Calculated band gaps of crystals that contain selenium

Set: 16 crystals that contain selenium. Quantities: band gaps. Source: PBE calculations in GPAW 26.7.0 with local orbitals. Before these calculations, the geometries were relaxed with PBEsol. The mean atomic mass was not computed in these runs. It is set by the composition.

```
crystal               band gap (eV)  mean atomic mass (u)
Pb2TeSe (R-3m)                 0.53                 155.2
PbSe (rock salt)               0.29                 143.1
Pb2SeS (P4/mmm)                0.23                 131.4
Ge2Bi2Te3Se2 (Cm)              0.15                 122.7
Cd2TeSe (R3m)                  0.29                 107.8
MgZnHg2Se4 (Pmm2)              0.18                 100.8
MgZnHg2Se4 (I-42m)             0.37                 100.8
Sc2Ge2Te3Se2 (Cm)              0.53                  86.2
GaInSe3 (R32)                  0.00                  84.3
Sc2In2GeSnSe8 (C222)           0.00                  81.6
ZnSe (zinc blende)             1.39                  72.2
V2Se5 (Pmmn)                   0.00                  71.0
NaYSe2 (R-3m)                  1.80                  67.5
Zn4Se3S (P-43m)                1.54                  66.3
BeSe4S (I-4)                   0.00                  59.5
Ge6SeS5 (P-3m1)                0.00                  56.3
```

The 4 crystals that contain zinc have a mean band gap of 0.87 eV. The rest average 0.32 eV. No clear trend links the mean atomic mass to the band gap here. Calculations of this kind do not show whether all of these crystals can be made. Some of them exist only on paper.